### Computed work function, surface energy and mean nearest-neighbour distance across films with (100) faces

All 9 films with (100) faces in the table were run with PBE in VASP, and the columns give work function, surface energy and mean nearest-neighbour distance.

```
crystal          crystal structure   film  work function (eV)  surface energy (J/m²)  mean nearest-neighbour distance (Å)
TiVO4(100)                   I-4m2  5.7 Å                 4.8                    0.5                                 1.85
InAg3(100)                    C2/m  5.0 Å                 4.4                    0.6                                 2.93
CuAgAu2Sn2(100)               Immm  6.1 Å                 4.3                    0.6                                 2.73
RuTeSe(100)                 Pmn2_1  3.9 Å                 4.8                    0.8                                 2.40
Pd4S(100)                  P-42_1c  5.2 Å                 5.1                    0.9                                 2.29
Ni3Sn(100)                    Pmmn  8.6 Å                 4.7                    1.4                                 2.56
CoNiSi4(100)                P4/nmm  3.8 Å                 4.5                    1.5                                 2.26
CuAu2Pt3(100)                 C2/m  8.6 Å                 5.3                    1.5                                 2.70
ZrTiPt2Si2(100)             Pmn2_1  3.9 Å                 4.3                    2.0                                 2.55
```

In this table, mean nearest-neighbour distance and surface energy don't appear to be related in any clear way. Take CuAgAu2Sn2(100) and CuAu2Pt3(100): almost equal in mean nearest-neighbour distance, at 2.73 Å and 2.70 Å, but clearly apart in surface energy, at 0.6 J/m² and 1.5 J/m².